Calculated electron affinity and band gap of 7 films that contain mercury are collected in the table. All values were obtained with WC in SIESTA. The crystal structures had been relaxed with PBEsol before these calculations.

| crystal | crystal structure | film | electron affinity (eV) | band gap (eV) |
|---|---|---|---|---|
| ZnCdHgTe3(010) | Imm2 | 4.5 Å | 3.25 | 1.971 |
| ZnHg3Te2Se2(010) | Cm | 4.4 Å | 3.42 | 1.843 |
| CdHgTeS(11-20) | P3m1 | 6.5 Å | 3.65 | 1.715 |
| ZrHgS3(11-20) | R-3c | 13.2 Å | 5.17 | 0.941 |
| Hg5SeS4(100) | I-4m2 | 8.4 Å | 4.60 | 0.929 |
| HgS(110) | zinc blende | 12.5 Å | 4.68 | 0.642 |
| HgSe(110) | zinc blende | 10.9 Å | 4.76 | 0.531 |

ZnCdHgTe3(010) has the largest band gap in the table, and HgSe(110) has the smallest band gap. The band gap mostly decreases as the electron affinity increases. Compared with HgS(110), ZrHgS3(11-20) has a larger electron affinity (5.17 eV against 4.68 eV) but a larger band gap (0.941 eV against 0.642 eV), contrary to the trend. Separating the 3 crystals that contain tellurium from the rest gives a mean band gap of 1.843 eV for this group and 0.761 eV for the remainder.